The table lists the maximum shift of a host atom, defect formation energy and outward shift of the neighbours of 16 point defects in crystals that contain sulfur, calculated with SevenNet-l3i5 in SevenNet.

| crystal | crystal structure | defect | max. shift of a host atom (Å) | defect formation energy (eV) | mean outward shift of neighbours (Å) |
|---|---|---|---|---|---|
| Hg2SeS | P3m1 | Hg vacancy (next to 1 S and 3 Se), cell of 35 atoms | 0.332 | 1.215 | -0.281 |
| ZnS | P6_3mc | Zn vacancy (site 1 of 3), cell of 35 atoms | 0.096 | 3.872 | -0.062 |
| ReTeS | F-43m | S vacancy, cell of 23 atoms | 0.103 | 2.227 | -0.067 |
| KYSO | Pmm2 | O vacancy, cell of 31 atoms | 0.579 | 5.699 | 0.472 |
| Pb2SeS | R-3m | S vacancy, cell of 27 atoms | 0.115 | 1.733 | 0.073 |
| Co3Sn2S2 | R-3m | S vacancy, cell of 27 atoms | 0.190 | 1.878 | 0.005 |
| Cd6SeS5 | Cm | S vacancy (site 2 of 5), cell of 35 atoms | 0.686 | 2.768 | -0.263 |
| SnSeS | – | Se vacancy, sheet, cell of 35 atoms | 0.316 | 0.379 | 0.296 |
| CaSO4 | F-43m | S vacancy, cell of 23 atoms | 0.197 | 14.080 | -0.196 |
| Mo4Te4SeS3 | – | Mo vacancy (next to 2 S, 1 Se and 3 Te), sheet, cell of 35 atoms | 0.113 | 2.595 | -0.061 |
| Cd2HgSeS2 | P3m1 | Hg-on-Cd antisite (next to 3 S and 1 Se), cell of 24 atoms | 0.044 | 0.969 | 0.024 |
| Zn2BeCdS4 | P3m1 | Cd vacancy, cell of 31 atoms | 0.314 | 2.891 | -0.242 |
| PtS | P4_2/mmc | S-on-Pt antisite, −1% biaxial strain in the (001) plane, cell of 32 atoms | 0.080 | 1.916 | 0.007 |
| Li2CuS2 | P-4m2 | Cu-on-Li antisite (site 1 of 2), −1.5% biaxial strain in the (001) plane, cell of 30 atoms | 0.146 | 1.439 | -0.124 |
| Pb3Te2S | I4/mmm | Pb vacancy (next to 4 S and 2 Te), cell of 29 atoms | 0.310 | 0.456 | 0.173 |
| VS2 | – | V vacancy, sheet, cell of 35 atoms | 0.077 | 4.766 | -0.021 |

Range of the maximum shift of a host atom: from 0.044 Å for the Hg-on-Cd antisite in Cd2HgSeS2 to 0.686 Å for the S vacancy in Cd6SeS5. No clear relation between the outward shift of the neighbours and the maximum shift of a host atom is seen in this table. Neutral defects only. The reference for exchanged atoms is the pure elements.